Crystals of space group C2/m that contain tellurium: calculated density, lattice parameter c and band gap

This section collects the density, lattice parameter c and band gap of 7 crystals of space group C2/m that contain tellurium. Every value was obtained from HSE06 calculations carried out in the unnamed plane-wave code.

```
crystal      density (g/cm³)  c (Å)  band gap (eV)
Mg6TeSe5                 4.3   6.79           2.17
GeSn2Te2Se2              6.1   7.09           0.00
Mg6Te5Se                 4.8   7.17           1.18
GeSn2Te4                 6.3   7.37           0.00
Sn5PbTe6                 6.7   7.82           0.38
SnPb3Te4                 7.6   7.94           0.87
Sn2Te5                   5.7   9.82           0.94
```

The density and the band gap broadly move in opposite directions. Where the density is higher, the band gap is usually smaller. A counterexample is provided by SnPb3Te4, whose density of 7.6 g/cm³ is higher than the 6.1 g/cm³ of GeSn2Te2Se2, while its band gap of 0.87 eV is larger than that of GeSn2Te2Se2, which is 0.00 eV. The two ends of the range in density are marked by SnPb3Te4, with 7.6 g/cm³, and by Mg6TeSe5, with 4.3 g/cm³.